Density and net spin moment per atom of crystals that contain palladium

Using Quantum ESPRESSO 7.5, the density and net spin moment per atom were calculated at the PBE level for 13 crystals that contain palladium, and the values are summarised in the following table.

```
crystal,structure,density (g/cm³),net moment per atom (μB)
Mn2CoPd,P4/mmm,8.5,2.279
MnPd,R-3m,8.8,2.122
FePd,P4/mmm,9.7,1.672
FeCoNiPd,Pmm2,9.4,1.381
Mn2Ni3Pd3,P-4m2,9.4,1.258
MnPd3,Cu3Au type,10.3,1.134
Mn2FePd9,P4/mmm,10.4,1.133
FeNiCuPd,Pmm2,9.3,1.044
Ni3Pd,Pmmn,9.7,0.621
FeAuPd6,P4/mmm,12.0,0.615
Ni5Pd3,I4/mmm,10.0,0.587
InCoAgPd,P3m1,9.7,0.412
Cu2PdRh3,P-62m,10.9,0.283
```

- FeAuPd6 shows the highest density (12.0 g/cm³) and Mn2CoPd the lowest (8.5 g/cm³).
- Crystals with a larger net spin moment per atom generally have a lower density.
- This tendency is not without exceptions. FePd has a larger net spin moment per atom than FeNiCuPd (1.672 μB against 1.044 μB), yet its density is higher (9.7 g/cm³ against 9.3 g/cm³).
- A further exception is Mn2FePd9: its net spin moment per atom of 1.133 μB is larger than that of InCoAgPd (0.412 μB), yet its density, 10.4 g/cm³, is higher than the 9.7 g/cm³ found for InCoAgPd.
- A similar net spin moment per atom does not imply a similar density: Ni3Pd and FeAuPd6, at 0.621 μB and 0.615 μB, have densities of 9.7 g/cm³ and 12.0 g/cm³ respectively.